### Computed Debye temperature and Young's modulus for crystals that contain arsenic

For 10 crystals that contain arsenic, the Debye temperature and Young's modulus given in the table were obtained from SevenNet-l3i5 calculations performed with SevenNet.

```json
[
  {"crystal": "Th4AsP3Te4 (I-42m)", "elastic Debye temperature (K)": 180, "Young's modulus (GPa)": 58.59},
  {"crystal": "Mg2HfSiAs4 (I-4)", "elastic Debye temperature (K)": 190, "Young's modulus (GPa)": 34.23},
  {"crystal": "Ga4In2Sb4AsP (Pm)", "elastic Debye temperature (K)": 210, "Young's modulus (GPa)": 51.44},
  {"crystal": "Mg14SiAs (Amm2)", "elastic Debye temperature (K)": 234, "Young's modulus (GPa)": 22.05},
  {"crystal": "B4SbAs5 (R3m)", "elastic Debye temperature (K)": 300, "Young's modulus (GPa)": 77.17},
  {"crystal": "Al2Ga4As3P3 (P3m1)", "elastic Debye temperature (K)": 339, "Young's modulus (GPa)": 85.69},
  {"crystal": "Al8As7P (P3m1)", "elastic Debye temperature (K)": 354, "Young's modulus (GPa)": 82.69},
  {"crystal": "AlAsO4 (P3_221)", "elastic Debye temperature (K)": 372, "Young's modulus (GPa)": 57.38},
  {"crystal": "Al3Ga3AsP5 (Cm)", "elastic Debye temperature (K)": 407, "Young's modulus (GPa)": 100.31},
  {"crystal": "TaNb5As2P4 (Imm2)", "elastic Debye temperature (K)": 451, "Young's modulus (GPa)": 235.56}
]
```

- A higher Debye temperature is mostly found in crystals whose Young's modulus is also higher.
- For Th4AsP3Te4 and Mg14SiAs the tendency does not hold. With 58.59 GPa, the Young's modulus of Th4AsP3Te4 is higher than the 22.05 GPa of Mg14SiAs, yet its Debye temperature, 180 K, is lower than 234 K.
- Among the crystals in the table, TaNb5As2P4 has the highest Young's modulus (235.56 GPa), whereas Mg14SiAs has the lowest (22.05 GPa).

Calculations of this kind do not show whether all of these crystals can be made, and some of them exist only on paper.